The following entries cover 17 crystals of two elements. Their band gaps are calculated values, obtained with TASK in GPAW 26.7.0. Structural relaxation had been carried out earlier with LDA. The mean atomic mass requires no calculation beyond the formula itself.

| crystal | mean atomic mass (u) | band gap (eV) |
|---|---|---|
| CdTe (zinc blende) | 120.00 | 2.109 |
| GaSb (zinc blende) | 95.74 | 1.121 |
| PbF2 (fluorite) | 81.73 | 6.277 |
| CdS (zinc blende) | 72.23 | 2.664 |
| AgCl (rock salt) | 71.66 | 2.407 |
| HfO2 (I4_1/amd) | 70.16 | 5.909 |
| SnS2 (I-42d) | 60.94 | 2.762 |
| SnF2 (fluorite) | 52.24 | 4.584 |
| SnO2 (I4_1/amd) | 50.24 | 3.507 |
| CdF2 (fluorite) | 50.14 | 5.519 |
| GeS2 (I-42d) | 45.58 | 3.115 |
| ZrO2 (I4_1/amd) | 41.07 | 5.249 |
| Ge3N4 (P6_3/m) | 39.13 | 3.626 |
| Ga2O3 (R-3c) | 37.49 | 4.721 |
| SiS2 (I-42d) | 30.74 | 3.888 |
| Cr2O3 (R-3c) | 30.40 | 2.253 |
| TiO2 (I4_1/amd) | 26.62 | 3.035 |

No consistent connection between the band gap and the mean atomic mass can be seen among these crystals.